# Computed change in volume per atom and distance to the site's neighbours of selected point defects in crystals that contain silicon

Table contents: change in volume per atom and distance to the site's neighbours of 18 point defects in crystals that contain silicon, from LDA calculations performed with CP2K.

| crystal | crystal structure | defect | change in volume (%) | mean distance to neighbours (Å) |
|---|---|---|---|---|
| Si4Ge7Sn | P3m1 | Bi-doped, cell of 36 atoms | 2.1 | 2.73 |
| Ti2SiGe | Pmma | 12.5% Sb | 1.9 | 2.68 |
| SiGe2Sn | I-42d | Sb-doped, cell of 32 atoms | 2.1 | 2.68 |
| SiGe3 | P-6m2 | 12.5% Sb | 2.5 | 2.60 |
| Si2GeC | P-4m2 | 25% Bi | 3.9 | 2.60 |
| Si3Ge2Sn | P3m1 | 25% Pb | 0.5 | 2.56 |
| SiGe6Sn5 | P3m1 | 5.56% As | 0.1 | 2.53 |
| Si7Ge | Amm2 | In-doped, cell of 32 atoms | 1.4 | 2.52 |
| Si4Ge3Sn | Pmm2 | 12.5% P, +4.5% biaxial strain in the (010) plane | -0.1 | 2.51 |
| NiSi | Pnma | 6.25% Ga, −0.5% biaxial strain in the (001) plane | 0.4 | 2.45 |
| Si4Ge5Sn | I-4m2 | 12.5% Al | 1.1 | 2.43 |
| SiGe2 | F222 | 5% As, −1% biaxial strain in the (110) plane | -0.2 | 2.43 |
| Si | Cmcm | Mo-doped, cell of 36 atoms | 0.9 | 2.40 |
| Si3Ge5 | P3m1 | Al-doped, cell of 32 atoms | 0.4 | 2.40 |
| Si3Ge2 | R-3m | Ga-doped, cell of 30 atoms | 0.4 | 2.39 |
| Si7Sn | P-4m2 | Ga-doped, cell of 32 atoms | 0.4 | 2.38 |
| SiC | R3m | 14.3% B | 2.9 | 1.99 |
| Si3C2 | R3m | 25% B | 3.5 | 1.60 |

The largest distance to the site's neighbours is found for Bi-doped Si4Ge7Sn, the smallest distance to the site's neighbours for Si3C2 with 25% B. Distance to the site's neighbours varies independently of change in volume per atom across the listed crystals, as far as the table shows. Averaged over the 3 crystals that contain carbon, the distance to the site's neighbours is 2.06 Å. The other crystals average 2.51 Å.